**Elastic constant C12, lattice parameter a and formation energy of crystals of space group P-42m**

The table below lists the elastic constant C12, lattice parameter a and formation energy of 9 crystals of space group P-42m, all calculated with PET-MAD-S 1.6 in UPET.

| crystal | C12 (GPa) | a (Å) | formation energy (eV/atom) |
|---|---|---|---|
| Si14GeSn | 57 | 5.5259 | 0.04 |
| MgZn2CdS4 | 57 | 5.5509 | -1.12 |
| Cu2AuAsSe4 | 60 | 5.7132 | -0.08 |
| Ga4Sb2AsP | 42 | 5.8347 | -0.31 |
| TaNbCu6Te8 | 19 | 5.9601 | -0.35 |
| Li6WSiS8 | 2 | 6.0179 | -1.12 |
| Li6WGeS8 | 3 | 6.0328 | -1.05 |
| Li6WSnS8 | 2 | 6.0645 | -1.02 |
| Cu2AuAsTe4 | 48 | 6.0882 | -0.02 |

Along the series Li6WSiS8 2 GPa, Li6WGeS8 3 GPa, Li6WSnS8 2 GPa, where one element moves down its group, the elastic constant C12 does not change in one direction throughout. In most cases, a higher elastic constant C12 goes together with a smaller lattice parameter a. Compared with Li6WSiS8, Cu2AuAsTe4 has a higher elastic constant C12 (48 GPa vs. 2 GPa) and still a larger lattice parameter a (6.0882 Å vs. 6.0179 Å), contrary to the trend. The 3 crystals that contain lithium have a mean elastic constant C12 of 2 GPa, compared with 47 GPa for the rest.